We calculated the band gap and effective electron mass for 11 crystals that contain bromine using PBE in SIESTA, and the results are gathered in the table. Be aware that the structures were not relaxed with the same method. The relaxation was done earlier with PBEsol. Expect measured band gaps to be somewhat larger, since PBE usually gives smaller ones.

| crystal | band gap (eV) | electron mass (mₑ) |
|---|---|---|
| Cs2Pb2I3Br3 (Pmmm) | 1.16 | 0.2 |
| Cs2Pb2IBr2Cl3 (Pmm2) | 1.60 | 0.3 |
| NaAg2IBr2 (P3m1) | 1.63 | 0.2 |
| CsRbPb2IBr2Cl3 (Pmm2) | 1.63 | 0.2 |
| Rb2Pb2IBr2Cl3 (Pmm2) | 1.67 | 0.2 |
| NaAgBrCl (P3m1) | 2.17 | 0.4 |
| LiAgBrCl (P3m1) | 2.41 | 0.3 |
| K2ScTlBr6 (Fm-3m) | 2.76 | 1.2 |
| Cs5Br4Cl (I4/m) | 4.61 | 0.4 |
| NaLiB2Br8 (Amm2) | 4.65 | 1.4 |
| K5Br2Cl3 (Immm) | 4.87 | 0.4 |

The largest band gap in the table belongs to K5Br2Cl3, at 4.87 eV. At the other end, Cs2Pb2I3Br3 has the smallest band gap, at 1.16 eV. There is a general tendency for a larger band gap to go with a larger effective electron mass. Do not expect it to hold for every pair. There are exceptions, Rb2Pb2IBr2Cl3 among them. Its band gap (1.67 eV) is larger than that of Cs2Pb2IBr2Cl3 (1.60 eV), while its effective electron mass (0.2 mₑ) is smaller than that of Cs2Pb2IBr2Cl3 (0.3 mₑ). If you separate out the 5 crystals that contain iodine, their mean band gap comes to 1.54 eV. The remaining crystals have a mean of 3.58 eV.